Table of crystals that contain thallium with elastic constant C12, density and volume per atom

What follows is a table of 11 crystals that contain thallium. The elastic constant C12, density and volume per atom in it were calculated at the PBEsol level with VASP.

| crystal | C12 (GPa) | density (g/cm³) | volume per atom (Å³) |
|---|---|---|---|
| CsTiTlCl6 (P3m1) | 12 | 3.971 | 27.779 |
| Tl2PtCl6 (Fm-3m) | 15 | 5.970 | 25.236 |
| TlBiTe2 (R-3m) | 17 | 8.221 | 33.761 |
| LaTlS2 (R-3m) | 28 | 6.037 | 28.014 |
| TlCuS2 (P-4m2) | 38 | 6.320 | 21.810 |
| InTlBi2 (P4/mmm) | 43 | 10.473 | 29.219 |
| RbTlO2 (R-3m) | 78 | 8.023 | 16.653 |
| LuTlCu2 (Heusler) | 85 | 12.306 | 17.085 |
| TaNbTl2O6 (P4/mmm) | 106 | 9.838 | 13.142 |
| Tl2MoO6 (P-31m) | 135 | 8.678 | 12.771 |
| TaTlPt (half-Heusler) | 141 | 15.852 | 20.266 |

There is a general tendency for the density to be higher when the elastic constant C12 is higher, but it is a tendency, not a strict rule. TlCuS2 and TlBiTe2 go against the trend. The elastic constant C12 is higher for TlCuS2 (38 GPa versus 17 GPa), but the density of TlCuS2 (6.320 g/cm³) is lower than that of TlBiTe2 (8.221 g/cm³). Another exception: Tl2MoO6 has a higher elastic constant C12 than InTlBi2 (135 GPa against 43 GPa), but its density is lower, 8.678 g/cm³ compared with 10.473 g/cm³. Among the 3 crystals that contain oxygen, the mean elastic constant C12 is 106 GPa. The remaining crystals give 47 GPa. In this set, TaTlPt has the highest elastic constant C12, 141 GPa, and CsTiTlCl6 the lowest, 12 GPa.